Computed maximum atomic spin moment, degree of spin polarisation near the Fermi level and density of states near the Fermi level in a set of crystals of three elements

The following values of maximum atomic spin moment, degree of spin polarisation near the Fermi level and density of states near the Fermi level were obtained by calculation for 11 crystals of three elements. All calculations used WC as implemented in Quantum ESPRESSO. Before these calculations, the structures were relaxed with PBEsol, which is not the method used here.

```
crystal	structure	max. spin moment of an atom (μB)	degree of spin polarisation (%)	DOS within 0.2 eV of the Fermi level (states/eV per atom)
LaMnO3	cubic perovskite	2.8	27	0.23
Fe3NiN	Pm-3m	2.2	54	1.00
KFe2As2	I4/mmm	0.8	66	0.84
Co2NiRu	P-6m2	1.4	35	1.16
FeCo2Ni	P-6m2	2.3	60	1.09
MnAuP	P-62m	3.3	32	0.75
FeNiPd2	P2/m	3.1	70	0.97
InCo4Bi	P-6m2	1.3	62	1.73
Li2CrSe2	P-4m2	3.4	100	0.41
TiFe3N	Pm-3m	0.6	33	0.77
Co2NiRh	P4/mmm	1.8	52	1.30
```

The degree of spin polarisation near the Fermi level ranges from 27 % for LaMnO3 to 100 % for Li2CrSe2. A plot of the degree of spin polarisation near the Fermi level against the density of states near the Fermi level for these crystals would show no clear trend.